## Crystals of space group Pm-3m that contain oxygen: bulk modulus, longitudinal speed of sound, elastic constant C44 and mean nearest-neighbour distance

This screening covers 6 crystals of space group Pm-3m that contain oxygen. For each crystal, the bulk modulus, longitudinal speed of sound, elastic constant C44 and mean nearest-neighbour distance were computed at the PBE level using VASP 6.6.1.

```
crystal	bulk modulus (GPa)	longitudinal speed of sound (km/s)	C44 (GPa)	mean nearest-neighbour distance (Å)
TiO	206.5	7.6	45	2.0409
NbO	243.6	7.9	118	2.1309
Yb3SnO	62.5	3.6	56	2.5725
Eu3GaO	50.1	3.4	28	2.6806
Sr3SnO	44.2	4.4	38	2.8047
Ba4Se3O	39.0	3.8	18	3.2368
```

Of all crystals listed, NbO has the highest bulk modulus (243.6 GPa). Ba4Se3O has the lowest bulk modulus (39.0 GPa). Crystals with a larger mean nearest-neighbour distance tend to have a lower bulk modulus. The trend is not strict. NbO and TiO run against this trend. NbO has the larger mean nearest-neighbour distance (2.1309 Å against 2.0409 Å). Yet its bulk modulus is higher, at 243.6 GPa against 206.5 GPa.